For each of 9 crystals of space group P6_3/mmc that contain oxygen, the following table gives the volume per atom and density as calculated with MACE-MPA-0 in MACE.

\begin{tabular}{lrr}
\hline
crystal & volume per atom (Å³) & density (g/cm³) \\
\hline
Cs3CuO & 39.5 & 4.02 \\
CsAsO2 & 17.3 & 5.76 \\
BaGeO3 & 14.5 & 5.90 \\
LaAlO3 & 13.8 & 5.15 \\
LiScO2 & 12.8 & 2.72 \\
NaNiO2 & 12.0 & 3.95 \\
ScZn4AlO7 & 11.7 & 4.84 \\
LiAgO & 11.7 & 6.19 \\
LiGaO2 & 11.3 & 4.00 \\
\hline
\end{tabular}

Comparing the density with the volume per atom across the table reveals no systematic trend. The density follows from the mean atomic mass and the volume per atom: dividing the former, in u, by the latter, in Å³, and multiplying by 1.6605 yields g/cm³.